**Minimum direct gaps in a set of crystals that contain selenium**

This table holds calculated minimum direct gaps for 10 crystals that contain selenium. The method was HSEsol, run in VASP. The geometries come from an earlier relaxation with PBEsol. Bear in mind that the mean atomic mass is not a computed value. The formula fixes it.

```json
[
  {"crystal": "SnPbTeSe", "structure": "R3m", "minimum direct gap (eV)": 0.258, "mean atomic mass (u)": 133.1},
  {"crystal": "Pb3SeS2", "structure": "Immm", "minimum direct gap (eV)": 0.620, "mean atomic mass (u)": 127.4},
  {"crystal": "MgHg2SeS2", "structure": "P3m1", "minimum direct gap (eV)": 0.679, "mean atomic mass (u)": 94.8},
  {"crystal": "ZrHf2TiSe8", "structure": "I-42m", "minimum direct gap (eV)": 1.049, "mean atomic mass (u)": 94.0},
  {"crystal": "Zn6TeSeS4", "structure": "P3m1", "minimum direct gap (eV)": 1.125, "mean atomic mass (u)": 60.6},
  {"crystal": "HgPbSe2", "structure": "P3m1", "minimum direct gap (eV)": 1.245, "mean atomic mass (u)": 141.4},
  {"crystal": "Zr2HfTiSe8", "structure": "Amm2", "minimum direct gap (eV)": 1.246, "mean atomic mass (u)": 86.7},
  {"crystal": "Zn3Cd2SeS4", "structure": "R3m", "minimum direct gap (eV)": 1.735, "mean atomic mass (u)": 62.8},
  {"crystal": "CaZn3SeS3", "structure": "P3m1", "minimum direct gap (eV)": 2.747, "mean atomic mass (u)": 51.4},
  {"crystal": "Mg4CdSe4S", "structure": "Imm2", "minimum direct gap (eV)": 3.057, "mean atomic mass (u)": 55.8}
]
```

Of all the crystals here, Mg4CdSe4S has the largest minimum direct gap: 3.057 eV. At the other end sits SnPbTeSe, with 0.258 eV. Here minimum direct gap and mean atomic mass mostly move in opposite directions. A larger minimum direct gap usually comes with a lower mean atomic mass. HgPbSe2 and MgHg2SeS2 break the pattern. With 1.245 eV against 0.679 eV, HgPbSe2 has the larger minimum direct gap. Its mean atomic mass of 141.4 u is higher than the 94.8 u of MgHg2SeS2. Split the table in two. The 3 crystals that contain lead have a mean minimum direct gap of 0.708 eV. The others have a mean of 1.663 eV.

Calculations like these do not tell us whether every crystal here can be made. Some exist only on paper.